Defect formation energy and maximum shift of a host atom in nitrogen interstitials

The following table contains the defect formation energy and maximum shift of a host atom of 13 nitrogen interstitials. None of the values are measured. They were obtained from calculations with PBEsol in the unnamed plane-wave code.

| crystal | crystal structure | defect | defect formation energy (eV) | max. shift of a host atom (Å) |
|---|---|---|---|---|
| RuO2 | Pa-3 | N interstitial, cell of 25 atoms | 5.15 | 0.69 |
| CoS2 | Pa-3 | N interstitial, cell of 25 atoms | 3.63 | 0.51 |
| PdGe | Pnma | N interstitial, cell of 33 atoms | 2.53 | 0.50 |
| Cu3Ge | P6_3/mmc | N interstitial, cell of 25 atoms | 2.37 | 0.40 |
| Cu2AuSn3 | C2/m | N interstitial, cell of 25 atoms | 2.26 | 0.39 |
| AlNi | CsCl type | N interstitial, cell of 33 atoms | 1.55 | 0.40 |
| In2Co3S2 | R-3m | N interstitial, cell of 29 atoms | 0.92 | 0.54 |
| MnTe | Cmc2_1 | N interstitial, cell of 33 atoms | 0.01 | 0.74 |
| Fe7Pt | Im-3m | N interstitial, cell of 33 atoms | -0.23 | 0.32 |
| Y3Au4 | R-3 | N interstitial, cell of 29 atoms | -0.48 | 0.30 |
| Al3Cu2 | C2/m | N interstitial, cell of 36 atoms | -0.78 | 0.31 |
| ThLuAl6 | P-6m2 | N interstitial, cell of 25 atoms | -0.99 | 0.11 |
| Hf3Ge2 | P4/mbm | N interstitial, cell of 31 atoms | -2.59 | 0.23 |

- The values of maximum shift of a host atom span the interval between the N interstitial in ThLuAl6, at 0.11 Å, and the N interstitial in MnTe, at 0.74 Å.
- Crystals with a higher defect formation energy tend to have a larger maximum shift of a host atom as well, although the relation is not strict.
- A case that does not fit is that of the N interstitial in PdGe and the N interstitial in MnTe. The defect formation energy is 2.53 eV for the N interstitial in PdGe and 0.01 eV for the N interstitial in MnTe, and the maximum shift of a host atom is 0.50 Å and 0.74 Å, so the crystal with the higher defect formation energy here has the smaller maximum shift of a host atom.
- Grouping the table shows a difference in maximum shift of a host atom: a mean of 0.27 Å for the 3 crystals that contain aluminium, and 0.46 Å for the rest.

Defect energies here refer to neutral defects and to atoms exchanged with the pure elements.